The following table contains change in volume per atom and distance to the site's neighbours for 18 copper-doped crystals. The values were calculated with MACE 0.3.16 at the MACE-MPA-0+D3(BJ) level.

| crystal | crystal structure | defect | change in volume (%) | mean distance to neighbours (Å) |
|---|---|---|---|---|
| MgZnCd2Te4 | I-4 | Cu-doped, cell of 32 atoms | −1.171 | 2.6237 |
| CdSiN2 | R3m | Cu-doped, cell of 28 atoms | −3.023 | 1.9942 |
| Mg3ZnO4 | P4/mmm | Cu-doped, cell of 32 atoms | −0.249 | 2.1462 |
| MgZnO2 | R3m | Cu-doped, cell of 32 atoms | −0.146 | 2.0034 |
| GaN | wurtzite | Cu-doped, cell of 36 atoms | 0.015 | 2.0157 |
| Hg2TeSe | R3m | Cu-doped, cell of 28 atoms | −3.082 | 2.4893 |
| ZnSnTe2 | R3m | Cu-doped, cell of 28 atoms | −0.815 | 2.5328 |
| Mg3Zn2O5 | R-3m | Cu-doped, cell of 40 atoms | 0.055 | 2.1509 |
| Mg2ZnO3 | P-3m1 | Cu-doped, cell of 54 atoms | −0.121 | 2.2003 |
| Ba2MgWO6 | Fm-3m | Cu-doped, cell of 40 atoms | 0.060 | 2.1341 |
| MgZnSe2 | R-3m | Cu-doped, cell of 28 atoms | −0.638 | 2.6289 |
| MgZn2O3 | R3 | Cu-doped, cell of 24 atoms | −0.164 | 2.0065 |
| ZnCdAsI | R3m | Cu-doped, cell of 28 atoms | −0.408 | 2.3231 |
| GaAs | wurtzite | Cu-doped, cell of 36 atoms | −0.326 | 2.3532 |
| ZnSiN2 | R3m | Cu-doped, cell of 28 atoms | −1.116 | 1.9724 |
| MgH2 | rutile | Cu-doped, cell of 48 atoms | −0.632 | 1.8123 |
| ZnCdO2 | P3m1 | Cu-doped, cell of 32 atoms | −0.282 | 2.0398 |
| SrTiO3 | cubic perovskite | Cu-doped, cell of 35 atoms | −0.557 | 1.9602 |

Of all entries, the distance to the site's neighbours is largest for Cu-doped MgZnSe2 (2.6289 Å) and smallest for Cu-doped MgH2 (1.8123 Å). The values in the table give no indication of a clear link between the distance to the site's neighbours and the change in volume per atom.

The 3 crystals that contain tellurium have a mean distance to the site's neighbours of 2.5486 Å, the others one of 2.1161 Å. A close match in the distance to the site's neighbours is found between Cu-doped CdSiN2 and Cu-doped MgZn2O3 (1.9942 Å and 2.0065 Å). Their changes in volume per atom, −3.023 % and −0.164 %, are clearly apart.